## Maximum atomic orbital moment and maximum atomic spin moment of point defects in crystals that contain iron

The table below lists the maximum atomic orbital moment and maximum atomic spin moment of 7 point defects in crystals that contain iron, all calculated with PBEsol+SOC in VASP 6.6.1. The crystal structures used here had been relaxed beforehand with r2SCAN.

```
crystal	crystal structure	defect	max. orbital moment of an atom (μB)	max. spin moment of an atom (μB)
BiFeO3	R3c	K-doped, cell of 40 atoms	0.03	3.600
BaFeO3	P6_3/mmc	Co-doped, cell of 30 atoms	0.06	3.569
FeNi3	Cu3Au type	Au-doped, cell of 32 atoms	0.06	2.886
Fe3Co5Pd2	P3m1	16.7% Al	0.10	2.714
Fe	fcc	Pt-doped, cell of 27 atoms	0.08	2.636
Fe3Ge	P6_3/mmc	16.7% Ni	0.06	2.279
LiLa2FeO6	R-3	Hf-doped, cell of 40 atoms	0.01	2.186
```

In this table, the maximum atomic orbital moment and the maximum atomic spin moment show no clear relation to each other. Averaged over the 3 crystals that contain oxygen, the maximum atomic spin moment is 3.118 μB, compared with 2.629 μB for the remaining crystals.